### Mean nearest-neighbour distance and density of crystals that contain antimony

For 9 crystals that contain antimony we calculated the mean nearest-neighbour distance and density with PBE in VASP 6.6.1, and the results are gathered in the table below. The mean atomic mass is not a result of the calculations but follows directly from the chemical formula.

```
crystal             mean atomic mass (u)  mean nearest-neighbour distance (Å)  density (g/cm³)
HgSbS2 (R-3m)                         97                                2.833            6.727
Ga2InAuSb4 (Pm)                      117                                2.712            6.187
AlGaSbN (Pc)                          58                                2.120            5.174
GaIn2Sb2P (P3m1)                      96                                2.649            5.140
AlGa2SbAs2 (I-4m2)                    73                                2.533            4.725
Ga3In3SbP5 (Pm)                       69                                2.474            4.592
BSbP2 (P-4m2)                         49                                2.209            4.422
AlGa3SbP3 (Amm2)                      56                                2.422            4.056
Al5Sb4P (R3m)                         65                                2.598            3.837
```

The largest mean nearest-neighbour distance in the table belongs to HgSbS2 (2.833 Å), and the smallest to AlGaSbN (2.120 Å). The mean atomic mass and the mean nearest-neighbour distance broadly move together here, with a higher mean atomic mass typically paired with a larger mean nearest-neighbour distance. One exception to this is Ga2InAuSb4, which has a higher mean atomic mass than HgSbS2 (117 u against 97 u), yet its mean nearest-neighbour distance of 2.712 Å is smaller than the 2.833 Å of HgSbS2.